# Calculated isotopically pure lattice thermal conductivity at 300 K, elastic constant C44 and basal-plane thermal expansion coefficient at 300 K for crystals of space group P6_3/mmc that contain oxygen

For 6 crystals of space group P6_3/mmc that contain oxygen, the isotopically pure lattice thermal conductivity at 300 K, elastic constant C44 and basal-plane thermal expansion coefficient at 300 K given below were obtained from PBEsol calculations performed in VASP 6.6.1. The column for mean atomic mass is derived from the formula and does not depend on the calculations.

```
crystal  lattice thermal conductivity at 300 K, single isotopes (W/(m K))  mean atomic mass (u)  C44 (GPa)  basal-plane thermal expansion coefficient at 300 K (×10⁻⁶/K)
LiNbO2                                                                 23                    33      64.82                                                             8
GaCuO2                                                                 27                    41      30.25                                                             9
CoAgO2                                                                 62                    50      22.59                                                             7
AlAgO2                                                                 42                    42      20.10                                                             9
InCuO2                                                                 26                    53      17.17                                                             5
InAgO2                                                                 18                    64      11.53                                                             8
```

The elastic constant C44 ranges from 11.53 GPa for InAgO2 to 64.82 GPa for LiNbO2. For the majority of entries, a higher elastic constant C44 is accompanied by a lower mean atomic mass. CoAgO2 and AlAgO2 run counter to this trend. The elastic constant C44 is 22.59 GPa for CoAgO2 and 20.10 GPa for AlAgO2, whereas the mean atomic mass is 50 u and 42 u, so that the mean atomic mass of CoAgO2 is higher despite its higher elastic constant C44. The 3 crystals that contain silver have a mean elastic constant C44 of 18.07 GPa, the others one of 37.41 GPa.